**Summary of elastic constant C11, Debye temperature and mean nearest-neighbour distance for crystals of three elements**

For 15 crystals of three elements we calculated the elastic constant C11, Debye temperature and mean nearest-neighbour distance with PET-MAD-S 1.6 in UPET. The values are set out in the following table.

| crystal | C11 (GPa) | elastic Debye temperature (K) | mean nearest-neighbour distance (Å) |
|---|---|---|---|
| Sc3GaN4 (I4/mmm) | 366.0 | 805.01 | 2.19 |
| Ti4Al5Ag (P4/mmm) | 202.8 | 470.50 | 2.82 |
| TiInRu2 (P4/mmm) | 343.4 | 391.23 | 2.69 |
| Si3Pb3N8 (R3) | 200.2 | 354.77 | 1.83 |
| GaBiN2 (R-3m) | 263.2 | 322.24 | 2.27 |
| GaIn2P3 (P3m1) | 120.8 | 321.97 | 2.45 |
| Ni3Sn2P2 (R-3m) | 135.7 | 296.50 | 2.34 |
| ThCu2Ge2 (P4/nmm) | 165.3 | 254.52 | 2.57 |
| ZnHgS2 (P6_3mc) | 85.8 | 216.75 | 2.39 |
| Al5GeSn2 (P3m1) | 72.5 | 215.20 | 2.73 |
| Cu2PBr (R3m) | 67.7 | 212.94 | 2.26 |
| AlAuSn2 (P-3m1) | 97.2 | 194.58 | 2.76 |
| Ga5SbAs6 (P31m) | 70.9 | 185.66 | 2.49 |
| Cu4Br3Cl (Pm-3m) | 83.8 | 167.26 | 2.64 |
| CuAgSn (I4/mmm) | 104.6 | 164.25 | 2.72 |

The data suggest that the elastic constant C11 is generally higher for crystals with a higher Debye temperature. Compare Al5GeSn2 with CuAgSn: Debye temperature 215.20 K against 164.25 K, elastic constant C11 72.5 GPa against 104.6 GPa. Here the higher Debye temperature comes with a lower elastic constant C11, contrary to the tendency. Averaged over the 3 crystals that contain nitrogen, the Debye temperature is 494.01 K. For the others the mean is 257.61 K.